# Maximum atomic spin moments for a set of crystals of three elements

The table below lists the maximum atomic spin moments of 11 crystals of three elements, calculated with vdW-DF-cx in SIESTA. These values were computed on structures that had already been relaxed with PBEsol. The mean atomic mass in the table is not a result of the calculations. It follows directly from the formula.

| crystal | mean atomic mass (u) | max. spin moment of an atom (μB) |
|---|---|---|
| NbVO4 (I4_1md) | 34.6 | 1.6 |
| NbFe6Sn6 (P6/mmm) | 87.7 | 2.2 |
| CoNi3H4 (Pm-3m) | 29.9 | 0.5 |
| Mn2FeNi3 (Pmmm) | 57.0 | 2.4 |
| Mn2ZnO6 (P-31m) | 30.1 | 2.0 |
| MnCoPt6 (P4mm) | 160.5 | 3.8 |
| Mn3AgN (P-4m2) | 57.3 | 2.9 |
| HfVO4 (P2_1) | 48.9 | 1.0 |
| MnPtSb (I-4m2) | 123.9 | 3.9 |
| NaNiO2 (C2/m) | 28.4 | 0.7 |
| MnGaCo2 (Heusler) | 60.6 | 2.6 |

The smallest maximum atomic spin moment belongs to CoNi3H4, at 0.5 μB. The largest belongs to MnPtSb, at 3.9 μB. On the whole, the mean atomic mass tends to be higher where the maximum atomic spin moment is larger. Mn2ZnO6 and HfVO4 go against this. The maximum atomic spin moment of Mn2ZnO6 is larger (2.0 μB against 1.0 μB), but its mean atomic mass is lower than that of HfVO4 (30.1 u against 48.9 u). If you separate the 6 crystals that contain manganese from the others, the mean maximum atomic spin moment comes to 2.9 μB for them and 1.2 μB for the rest.